# Crystals of space group Pm: minimum direct gap, density and mean nearest-neighbour distance

Calculations with r2SCAN+D3(BJ)-ATM in the unnamed code gave the minimum direct gap, density and mean nearest-neighbour distance of 12 crystals of space group Pm. The table shows the results. Unlike the other columns, the mean atomic mass is not computed. It is fixed by the formula.

| crystal | minimum direct gap (eV) | mean atomic mass (u) | density (g/cm³) | mean nearest-neighbour distance (Å) |
|---|---|---|---|---|
| SiGe5N8 | 3.1 | 36 | 5.007 | 1.80 |
| Si2GeSnO8 | 3.3 | 31 | 5.688 | 1.82 |
| HfSi2GeO8 | 2.5 | 36 | 6.503 | 1.83 |
| ZrSi2GeO8 | 2.1 | 29 | 5.161 | 1.83 |
| Ga3InN4 | 1.4 | 48 | 6.425 | 1.96 |
| ZrTiS6 | 0.9 | 41 | 3.468 | 2.29 |
| WSeS | 1.3 | 98 | 8.366 | 2.45 |
| Al3GaSb2AsP | 1.2 | 63 | 4.164 | 2.46 |
| ZrHfSn2S8 | 1.6 | 64 | 4.564 | 2.54 |
| GaIn3Sb2AsP | 0.2 | 95 | 5.468 | 2.56 |
| Mo4Te3Se5 | 1.1 | 97 | 7.060 | 2.58 |
| W4Te3Se5 | 1.1 | 126 | 9.170 | 2.58 |

The mean nearest-neighbour distance and the minimum direct gap tend to move in opposite directions. A larger mean nearest-neighbour distance usually goes with a smaller minimum direct gap. ZrHfSn2S8 and ZrTiS6 break the pattern. The mean nearest-neighbour distance is 2.54 Å for ZrHfSn2S8 and 2.29 Å for ZrTiS6. The minimum direct gap is 1.6 eV for ZrHfSn2S8 and 0.9 eV for ZrTiS6, so that of ZrHfSn2S8 is larger. The minimum direct gap is largest for Si2GeSnO8, at 3.3 eV. It is smallest for GaIn3Sb2AsP, at 0.2 eV.